# Point defects in crystals that contain selenium: maximum gap near the Fermi level, distance to the site's neighbours and change in volume per atom

Below are the maximum gap near the Fermi level, distance to the site's neighbours and change in volume per atom of 8 point defects in crystals that contain selenium. None of these numbers are measured. They come from PBE calculations done in GPAW.

| crystal | crystal structure | defect | max. gap near the Fermi level (eV) | mean distance to neighbours (Å) | change in volume (%) |
|---|---|---|---|---|---|
| ZnBeSe2 | I-42d | Au-doped, cell of 32 atoms | 1.90 | 2.591 | 0.72 |
| Zn2SeS | P3m1 | 11.1% Cl | 1.11 | 2.630 | 1.53 |
| ZnSe | I-4m2 | 6.25% In, −1% biaxial strain in the (001) plane | 0.90 | 2.722 | 2.02 |
| ZnHgSeS | R3m | 14.3% Cl | 0.22 | 2.846 | 2.44 |
| Be4Se3S | P-43m | Bi-doped, cell of 32 atoms | 1.79 | 2.456 | 3.44 |
| BaCu2Se2 | I4/mmm | Cl-doped, cell of 25 atoms | 0.72 | 3.242 | 4.31 |
| CdSe | wurtzite | 12.5% I | 0.49 | 3.064 | 6.12 |
| Zn3Se2S | P6_3mc | 25% I | 0.61 | 2.907 | 7.78 |

The largest maximum gap near the Fermi level in the table belongs to Au-doped ZnBeSe2 (1.90 eV), and the smallest to ZnHgSeS with 14.3% Cl (0.22 eV). On the whole, the distance to the site's neighbours goes down as the maximum gap near the Fermi level goes up: where the maximum gap near the Fermi level is larger, the distance to the site's neighbours is usually smaller. An example that does not fit is Cl-doped BaCu2Se2 against ZnHgSeS with 14.3% Cl: 0.72 eV against 0.22 eV in maximum gap near the Fermi level, but 3.242 Å against 2.846 Å in distance to the site's neighbours, so the distance to the site's neighbours of Cl-doped BaCu2Se2 is larger.